## Surface energy and mean nearest-neighbour distance of films with (110) faces from calculation

In what follows, 15 films with (110) faces are compared by their surface energy and mean nearest-neighbour distance, all calculated with PBEsol in VASP.

```
crystal,crystal structure,film,surface energy (J/m²),mean nearest-neighbour distance (Å)
Mg2As2O7(110),C2/m,10.2 Å,0.572,1.76
NaSi2N3(110),Cmc2_1,9.5 Å,1.513,1.81
HfSi2C3(110),Cmc2_1,14.9 Å,2.252,1.90
HfO2(110),I4_1/amd,4.2 Å,2.018,1.95
Cu4SO(110),P-43m,9.6 Å,0.464,1.96
Y2Sc3N5(110),I4/mmm,9.3 Å,1.060,2.22
AlNiCu(110),I4mm,6.2 Å,1.631,2.42
HfSnS4(110),Imma,10.3 Å,0.423,2.44
FeNi(110),P4/mmm,14.0 Å,2.753,2.45
Al2NiCu(110),P4/mmm,6.2 Å,1.511,2.46
PbSnS2(110),P4/mmm,11.8 Å,0.166,2.63
TaW3(110),Fm-3m,9.0 Å,3.415,2.68
Ta3Ru(110),P4/mmm,6.8 Å,2.949,2.69
Na3Bi(110),Fm-3m,10.7 Å,0.360,3.19
CsCl(110),CsCl type,11.5 Å,0.168,3.48
```

- At the top of the range in mean nearest-neighbour distance stands CsCl(110) with 3.48 Å, while Mg2As2O7(110), with 1.76 Å, sits at the bottom.
- In this table the surface energy and the mean nearest-neighbour distance show no clear relation.
- Although PbSnS2(110) and CsCl(110) are almost alike in surface energy, at 0.166 J/m² and 0.168 J/m², their mean nearest-neighbour distances of 2.63 Å and 3.48 Å are clearly apart.